The table below gives the calculated minimum direct gaps of 7 crystals of space group I4/mmm, obtained with LDA in GPAW. Before the calculations, the structures were relaxed using HSE06. The mean atomic mass is not a calculated result but follows from the formula.

```
crystal,mean atomic mass (u),minimum direct gap (eV)
Ca4Bi2O,84.9,1.077
Ca2SnO4,37.6,3.363
Ba2HfSe4,109.9,0.561
HfPb2Se4,129.8,0.266
Ca2HfO4,46.1,3.735
Ca2PbO4,50.2,1.995
Ca2ZrO4,33.6,3.357
```

On the whole, the minimum direct gap is smaller where the mean atomic mass is higher. Not every pair fits. Ca2HfO4 has a mean atomic mass of 46.1 u and Ca2ZrO4 one of 33.6 u, yet the minimum direct gap of Ca2HfO4 (3.735 eV) is larger than that of Ca2ZrO4 (3.357 eV). The minimum direct gap ranges from 0.266 eV for HfPb2Se4 to 3.735 eV for Ca2HfO4.